Crystals that contain lead and their computed elastic constant C12, elastic constant C13, elastic constant C44 and minimum direct gap

For 9 crystals that contain lead I ran r2SCAN+rVV10 calculations in the unnamed plane-wave code. The table shows the resulting elastic constant C12, elastic constant C13, elastic constant C44 and minimum direct gap.

| crystal | C12 (GPa) | C13 (GPa) | C44 (GPa) | minimum direct gap (eV) |
|---|---|---|---|---|
| PbI2 (P3m1) | 10.5 | 9.12 | 6.32 | 2.6 |
| HfAl2PbO6 (P4/mmm) | 167.9 | 129.79 | 150.61 | 3.5 |
| PbBr2 (P3m1) | 13.5 | 11.65 | 7.30 | 2.9 |
| Pb3TeSeS (P3m1) | 27.5 | 40.57 | 47.14 | 0.7 |
| PbAs2Te2Se2 (R-3m) | 22.4 | 21.96 | 21.57 | 0.5 |
| Ba2TiPbO6 (P4mm) | 88.0 | 78.70 | 82.49 | 2.0 |
| ZrTiPb2O6 (P4/mmm) | 137.0 | 110.34 | 85.06 | 2.7 |
| MgPbO3 (R3c) | 108.5 | 81.67 | 75.20 | 1.4 |
| PbCl2 (P3m1) | 20.4 | 16.23 | 9.65 | 3.4 |

The elastic constant C44 tells you little about the minimum direct gap in this table. I don't see a consistent pattern. The minimum direct gap ranges from 0.5 eV for PbAs2Te2Se2 up to 3.5 eV for HfAl2PbO6.